For 7 crystals of two elements, the minimum direct gaps were calculated with rev-vdW-DF2 using Quantum ESPRESSO 7.5. The results are given in the table. The structures used in these calculations had previously been relaxed with r2SCAN. The mean atomic mass in the table is determined by the composition alone and is not an output of the calculations.

| crystal | mean atomic mass (u) | minimum direct gap (eV) |
|---|---|---|
| SiC (R3m) | 20.0 | 3.207 |
| Si13C (R3) | 26.9 | 1.323 |
| Si13Ge (R3) | 31.3 | 1.435 |
| ZnP2 (P2_1/c) | 42.4 | 0.727 |
| ZnS (zinc blende) | 48.7 | 1.992 |
| GaP (R-3m) | 50.3 | 1.123 |
| PtS (P4_2/mmc) | 113.6 | 0.407 |

The minimum direct gap ranges from 0.407 eV for PtS to 3.207 eV for SiC. Crystals with a larger minimum direct gap tend to have a lower mean atomic mass, although not without exception. One deviation concerns ZnS and Si13C: with 1.992 eV against 1.323 eV, ZnS has the larger minimum direct gap, yet its mean atomic mass, 48.7 u, is higher than the 26.9 u of Si13C. For the 3 crystals that contain silicon, the mean minimum direct gap is 1.988 eV. For the remaining crystals it is 1.062 eV.